The following table holds calculated volume per atom and density for 10 crystals of space group P-6m2. The calculations used PBE and were run in VASP. Only the mean atomic mass comes from the formula. It is not an outcome of the calculations.

```
crystal	mean atomic mass (u)	volume per atom (Å³)	density (g/cm³)
NaH2	8.3	13.1	1.1
Na4Hg	58.5	55.8	1.7
K3AlO2	29.4	21.6	2.3
InFe2H3	38.3	19.9	3.2
CrSiB3	22.5	10.5	3.5
MoSi5	39.4	14.8	4.4
NaHfO	72.5	21.4	5.6
Zn2NF	40.9	11.6	5.9
CuSbSe4	83.5	23.1	6.0
Ni2Cu	60.3	11.2	8.9
```

The highest density in the table belongs to Ni2Cu, the lowest density to NaH2. The density and the mean atomic mass mostly rise together: crystals with a higher density usually show a higher mean atomic mass. CrSiB3 and Na4Hg depart from this pattern. The density is higher for CrSiB3 (3.5 g/cm³) than for Na4Hg (1.7 g/cm³), yet the mean atomic mass of CrSiB3, at 22.5 u, is lower than the 58.5 u found for Na4Hg. That Na4Hg is less dense than CrSiB3 although its atoms are heavier is explained by the space they occupy. Each atom of Na4Hg takes 55.8 Å³, each atom of CrSiB3 only 10.5 Å³. Among the crystals, 3 contain sodium. Their densities average 2.8 g/cm³, those of the others 4.9 g/cm³.